Results for crystals of space group Pnma: mean nearest-neighbour distance and density

We calculate the mean nearest-neighbour distance and density of 12 crystals of space group Pnma with PET-MAD-S 1.6, using UPET, and collect the results in the table below.

```
crystal  mean nearest-neighbour distance (Å)  density (g/cm³)
TaIrSi                                2.4759           15.221
PtSi                                  2.4305           12.224
HfMoSi                                2.5782           10.170
MoAs                                  2.5237            8.671
PdSi                                  2.4444            7.580
BiSeI                                 2.8896            6.562
CuBiS2                                2.3723            6.337
NiSi                                  2.2656            6.036
CaAgSb                                2.9572            5.970
ScGaO3                                1.9828            5.375
La2S2O                                2.5808            5.101
LaScS3                                2.6221            4.045
```

CaAgSb has the largest mean nearest-neighbour distance in the table (2.9572 Å), and ScGaO3 has the smallest mean nearest-neighbour distance (1.9828 Å). The density does not follow the mean nearest-neighbour distance in any clear way across these crystals. TaIrSi and PdSi have nearly the same mean nearest-neighbour distance (2.4759 Å and 2.4444 Å), but clearly different values of the density (15.221 g/cm³ and 7.580 g/cm³). The mean nearest-neighbour distance changes direction within the series NiSi 2.2656 Å, PdSi 2.4444 Å, PtSi 2.4305 Å, in which one element descends its group.